**Calculated values of lattice parameter a, density and elastic constant C44 for crystals of the Cu3Au type**

I computed the lattice parameter a, density and elastic constant C44 of 11 crystals of the Cu3Au type at the WC level with SIESTA, and the table below summarizes the values.

```
crystal,a (Å),density (g/cm³),C44 (GPa)
Pt3Ru,3.887,19.4,152
Ni3Ru,3.551,10.3,145
Pd3Ru,3.853,12.2,134
NbZn3,3.867,8.3,113
VZn3,3.751,7.8,107
TiZn3,3.840,7.2,96
InPt3,4.009,18.0,90
CuAg3,3.965,10.3,67
AgAu3,4.080,17.1,65
ZnAg3,4.008,10.0,60
Ag3Au,4.063,12.9,60
```

Looking at the elastic constants C44 and lattice parameters a together, a higher elastic constant C44 is mostly accompanied by a smaller lattice parameter a. This does not hold for Pt3Ru and VZn3. Although the elastic constant C44 of Pt3Ru is higher (152 GPa compared with 107 GPa), its lattice parameter a of 3.887 Å is larger than the 3.751 Å of VZn3. I also find the tendency broken for NbZn3 and TiZn3. Here NbZn3 has an elastic constant C44 of 113 GPa and TiZn3 one of 96 GPa, so the elastic constant C44 of NbZn3 is higher, but the lattice parameter a of NbZn3 is larger, at 3.867 Å against 3.840 Å. The elastic constant C44 shows no steady trend as one element is replaced by the next member of its group (Ni3Ru 145 GPa, Pd3Ru 134 GPa, Pt3Ru 152 GPa). Averaged over the 3 crystals that contain ruthenium, the elastic constant C44 is 144 GPa. For the remaining crystals, the mean is 82 GPa.